### Crystals that contain silicon compared by formation energy, volume per atom, Young's modulus and minimum optical phonon frequency

Unnamed-code calculations at the PBEsol level gave the formation energy, volume per atom, Young's modulus and minimum optical phonon frequency of 14 crystals that contain silicon shown in the table.

| crystal | formation energy (eV/atom) | volume per atom (Å³) | Young's modulus (GPa) | min. optical phonon at Γ (cm⁻¹) |
|---|---|---|---|---|
| Si3Ge6SnPb2 (P31m) | 0.2218 | 25.6 | 79.11 | 37.9 |
| Si5Sn2Pb (Cmm2) | 0.2271 | 25.4 | 85.65 | 31.5 |
| La4FeRu3Si4 (I-42m) | -0.7494 | 20.4 | 105.61 | 86.0 |
| ZnAg2SiS4 (Pmn2_1) | -0.5087 | 20.1 | 60.65 | 36.4 |
| HfTaSi (Ima2) | -0.6916 | 16.9 | 303.04 | 109.7 |
| W3Si4Ge2 (C2/m) | -0.2920 | 13.9 | 427.96 | 145.8 |
| LaYSi2O7 (C2) | -3.2694 | 13.6 | 121.86 | 67.0 |
| Ir3Si (Cu3Au type) | -0.1756 | 13.6 | 392.49 | 66.4 |
| CoNi4Si10 (Immm) | -0.5014 | 12.8 | 178.20 | 102.9 |
| LuInSi2O7 (C2) | -2.7889 | 12.3 | 166.40 | 96.2 |
| NiRuSi2 (P4mm) | -0.5622 | 12.2 | 229.64 | 161.8 |
| TiSiC2 (P6_3mc) | -0.1066 | 11.5 | 201.26 | 102.9 |
| Mg4SiSnO8 (F-43m) | -2.5391 | 10.4 | 205.50 | 161.3 |
| SnSiO4 (Cmmm) | -2.1304 | 9.9 | 327.99 | 135.7 |

- The highest Young's modulus in the table is that of W3Si4Ge2, 427.96 GPa, and the lowest is that of ZnAg2SiS4, 60.65 GPa.
- For most crystals in the table, a higher minimum optical phonon frequency corresponds to a higher Young's modulus.
- This does not hold for CoNi4Si10 and Ir3Si: CoNi4Si10 has the higher minimum optical phonon frequency of the two, 102.9 cm⁻¹ compared with 66.4 cm⁻¹, while its Young's modulus of 178.20 GPa is lower than the 392.49 GPa of Ir3Si.
- LaYSi2O7 and Ir3Si have nearly the same minimum optical phonon frequency (67.0 cm⁻¹ and 66.4 cm⁻¹) but clearly different Young's moduli (121.86 GPa and 392.49 GPa).